### A computational survey of electron affinity and band gap in films with (100) faces

The table lists the electron affinity and band gap of 8 films with (100) faces, calculated at the PBE level with Quantum ESPRESSO 7.5.

| crystal | crystal structure | film | electron affinity (eV) | band gap (eV) |
|---|---|---|---|---|
| Na3HF2(100) | C2/m | 10.0 Å | 0.99 | 3.518 |
| CaLaAlO4(100) | I4mm | 9.3 Å | 1.72 | 2.725 |
| MgCd4TeS4(100) | I-4m2 | 6.4 Å | 4.05 | 1.068 |
| In5As2P3(100) | I-4m2 | 8.6 Å | 4.08 | 0.951 |
| Al2SeS(100) | Pmn2_1 | 9.4 Å | 4.13 | 1.058 |
| Al5SbAsP3(100) | – | 8 Å, Sb at the surface | 4.18 | 1.224 |
| Al2AsP(100) | P-4m2 | 13.9 Å | 4.53 | 0.897 |
| CdHg4S5(100) | I-4m2 | 6.4 Å | 4.72 | 0.888 |

In general, the electron affinity is smaller where the band gap is larger, although the relation is not strict. A counterexample is given by Al5SbAsP3(100) and In5As2P3(100). With a band gap of 1.224 eV, Al5SbAsP3(100) exceeds In5As2P3(100) (0.951 eV) in this respect, but its electron affinity, 4.18 eV, is larger than the 4.08 eV found for In5As2P3(100). Of all entries, Na3HF2(100) shows the largest band gap, 3.518 eV, whereas the band gap of CdHg4S5(100), 0.888 eV, is the smallest. For the 3 entries that contain sulfur, the mean band gap amounts to 1.005 eV, as against 1.863 eV for the rest.